**Crystals of space group I4/mmm that contain arsenic and their calculated density and volume per atom**

For 11 crystals of space group I4/mmm that contain arsenic, the density and volume per atom were calculated with PBE using the unnamed plane-wave code, and the results are collected in the table below. It should be kept in mind that the mean atomic mass follows from the formula and is therefore not an outcome of the calculations.

```
crystal,density (g/cm³),mean atomic mass (u),volume per atom (Å³)
In3Sb2As,5.821,110.48,31.5
ScAs4,4.220,68.93,27.1
GaAs2,5.030,73.19,24.2
PbAs3,7.795,107.99,23.0
KAs3,4.837,65.97,22.6
Cd2As,7.378,99.91,22.5
InAs3,6.464,84.90,21.8
AlAs2,4.612,58.94,21.2
RbFe2As2,5.646,69.40,20.4
BAs2,4.577,53.55,19.4
As2O,4.784,55.28,19.2
```

The volume per atom ranges from 19.2 Å³ for As2O to 31.5 Å³ for In3Sb2As. As a general tendency, rather than a rule, the crystals with a higher mean atomic mass are also those with a larger volume per atom.

The tendency does not hold for Cd2As and ScAs4. The mean atomic mass is 99.91 u for Cd2As and 68.93 u for ScAs4, but the volume per atom of Cd2As, 22.5 Å³, is smaller than the 27.1 Å³ of ScAs4. ScAs4 and RbFe2As2 have nearly the same mean atomic mass (68.93 u and 69.40 u), yet their volume per atom differs clearly (27.1 Å³ against 20.4 Å³).